### Crystals that contain tin, minimum optical phonon frequency and elastic constant C11

Listed below are minimum optical phonon frequency and elastic constant C11 of 10 crystals that contain tin. All values were calculated with SevenNet-l3i5+D3(BJ) using SevenNet 0.13.0.

```
crystal,structure,min. optical phonon at Γ (cm⁻¹),C11 (GPa)
Sn2I3Br,P3m1,13.55,25
TiSn2Se3S3,P3m1,21.68,110
WSnS4,P-6m2,27.87,163
ZnAl2SnO6,P-3m1,60.21,287
Pt2SnS6,P-31m,68.13,127
CdSnO3,R32,73.50,224
Ge5SnN8,R-3m,96.70,394
Cu2GeSnO6,R3,97.06,289
SiGeSn2O8,I-4m2,112.81,336
MgCdSn2O6,R3,114.28,262
```

As a rule, though not in every case, the crystals with a higher elastic constant C11 also have a higher minimum optical phonon frequency. The tendency fails for Ge5SnN8 and MgCdSn2O6: elastic constant C11 394 GPa against 262 GPa, minimum optical phonon frequency 96.70 cm⁻¹ against 114.28 cm⁻¹. The crystal with the higher elastic constant C11, Ge5SnN8, has the lower minimum optical phonon frequency. Of all entries, Ge5SnN8 has the highest elastic constant C11 (394 GPa) and Sn2I3Br the lowest (25 GPa). Split by whether they contain germanium, the crystals give mean elastic constants C11 of 340 GPa for the 3 that do and 171 GPa for the others.

Whether every crystal here can actually be made is not shown by calculations of this kind. Some exist only on paper.